# Films with (010) faces that contain silicon: work function and mean nearest-neighbour distance

The table lists the work function and mean nearest-neighbour distance of 14 films with (010) faces that contain silicon, calculated with r2SCAN in VASP 6.6.1.

<table>
<tr><th>crystal</th><th>crystal structure</th><th>film</th><th>work function (eV)</th><th>mean nearest-neighbour distance (Å)</th></tr>
<tr><td>TiSi(010)</td><td>Cmmm</td><td>10.3 Å</td><td>3.632</td><td>2.63</td></tr>
<tr><td>HfPtSi2(010)</td><td>Pmn2_1</td><td>17.1 Å</td><td>3.816</td><td>2.52</td></tr>
<tr><td>ZrWSi2(010)</td><td>Pmc2_1</td><td>5.0 Å</td><td>3.952</td><td>2.50</td></tr>
<tr><td>TiSiGe(010)</td><td>Fdd2</td><td>10.8 Å</td><td>3.974</td><td>2.58</td></tr>
<tr><td>W2MoSi4Ge2(010)</td><td>C2/m</td><td>6.9 Å</td><td>4.285</td><td>2.54</td></tr>
<tr><td>MoSiGe(010)</td><td>Fdd2</td><td>4.4 Å</td><td>4.337</td><td>2.51</td></tr>
<tr><td>Ti2Ni2SiGe(010)</td><td>P2_1/m</td><td>3.7 Å</td><td>4.476</td><td>2.35</td></tr>
<tr><td>CoPtSiGe(010)</td><td>Pmc2_1</td><td>6.0 Å</td><td>4.595</td><td>2.29</td></tr>
<tr><td>NiPtSi2(010)</td><td>Pmc2_1</td><td>11.6 Å</td><td>4.685</td><td>2.31</td></tr>
<tr><td>CoPtSi2(010)</td><td>Pmc2_1</td><td>11.8 Å</td><td>4.717</td><td>2.28</td></tr>
<tr><td>NiRuSiGe(010)</td><td>Pmn2_1</td><td>5.5 Å</td><td>4.766</td><td>2.36</td></tr>
<tr><td>PdPtSi2(010)</td><td>P2_1/m</td><td>5.3 Å</td><td>4.770</td><td>2.38</td></tr>
<tr><td>NiPdSi2(010)</td><td>Pmn2_1</td><td>10.7 Å</td><td>4.794</td><td>2.33</td></tr>
<tr><td>CoNiSi2(010)</td><td>Pmn2_1</td><td>10.3 Å</td><td>5.012</td><td>2.25</td></tr>
</table>

The largest work function belongs to CoNiSi2(010) with 5.012 eV, the smallest work function to TiSi(010) with 3.632 eV. A larger work function tends to come with a smaller mean nearest-neighbour distance.

PdPtSi2(010) and CoPtSiGe(010) go against this. PdPtSi2(010) has the larger work function (4.770 eV against 4.595 eV), yet its mean nearest-neighbour distance, 2.38 Å, is larger than that of CoPtSiGe(010), 2.29 Å. The mean work function is 4.747 eV among the 5 crystals that contain nickel and 4.231 eV among the others.